**Calculated shear modulus and mean nearest-neighbour distance for crystals that contain tin**

For 17 crystals that contain tin, the shear modulus and mean nearest-neighbour distance were calculated with SevenNet-l3i5 in SevenNet, and the results are collected below.

| crystal | shear modulus (GPa) | mean nearest-neighbour distance (Å) |
|---|---|---|
| Fe6SiSn (R-3m) | 43.4 | 2.4063 |
| CuAuSn8 (C222) | 8.2 | 2.8274 |
| Li4Mg2SnPb (R-3m) | 10.9 | 2.8939 |
| Si5Sn (P3m1) | 37.0 | 2.4156 |
| Si6GeSn5 (P31m) | 26.4 | 2.5562 |
| BaZr2SnO6 (Pmm2) | 51.5 | 2.1753 |
| ZnCdNiSn (P3m1) | 15.3 | 2.5586 |
| VSn3Se2S6 (C2) | 16.7 | 2.4999 |
| MgZn8SnO10 (P-4) | 26.2 | 2.0226 |
| Ba4TiNbSn2O12 (I4/mmm) | 84.2 | 2.2235 |
| MgZn2CdSn2O8 (C2/m) | 42.6 | 2.0492 |
| CaSn2Pb (P4/mmm) | 7.8 | 3.4272 |
| CoNi2Sn2S2 (C2/m) | 25.4 | 2.3201 |
| NiAg2Sn (Pmn2_1) | 19.5 | 2.7941 |
| Ta6HgSn (Pm-3) | 35.5 | 2.7269 |
| MnAlSn (P4/nmm) | 41.1 | 2.6210 |
| Si4SnC5 (P3m1) | 109.7 | 1.9123 |

The largest mean nearest-neighbour distance belongs to CaSn2Pb (3.4272 Å) and the smallest to Si4SnC5 (1.9123 Å). Crystals with a larger mean nearest-neighbour distance tend to have a lower shear modulus. One exception is Fe6SiSn, which has a larger mean nearest-neighbour distance than MgZn8SnO10 (2.4063 Å against 2.0226 Å) but a higher shear modulus (43.4 GPa against 26.2 GPa).